Calculated formation energy and density of crystals that contain chromium

The formation energy and density of 9 crystals that contain chromium in this table come from PBE calculations in SIESTA. The mean atomic mass is not a calculated result. It follows from the formula. Not every crystal here is known to be makeable. Calculations of this kind cannot settle that, and some of these crystals exist only on paper.

| crystal | structure | formation energy (eV/atom) | density (g/cm³) | mean atomic mass (u) |
|---|---|---|---|---|
| ZrHfCr2W2 | Imm2 | -0.08 | 12.2 | 123.6 |
| HfCrMo2 | P2/m | 0.15 | 10.9 | 105.6 |
| Cr2CdS4 | spinel | -0.77 | 4.2 | 49.2 |
| Ti2CrWC4 | R-3m | -0.46 | 8.1 | 47.5 |
| TiNbCr2N2 | P4mm | -1.07 | 6.9 | 45.5 |
| CrMoC2 | P-3m1 | -0.02 | 7.5 | 43.0 |
| Ti7CrCN3 | C2 | -1.14 | 4.9 | 36.8 |
| VCr2N3 | P-6m2 | -0.91 | 6.6 | 32.8 |
| Cr2MoO9 | P4/mmm | -1.49 | 3.8 | 28.7 |

Crystals with a higher density mostly have a higher formation energy as well. The trend fails for TiNbCr2N2 against Cr2CdS4. Density: 6.9 g/cm³ and 4.2 g/cm³. Formation energy: -1.07 eV/atom and -0.77 eV/atom. So TiNbCr2N2 has the higher density, yet its formation energy is lower. The highest density belongs to ZrHfCr2W2 (12.2 g/cm³), the lowest to Cr2MoO9 (3.8 g/cm³).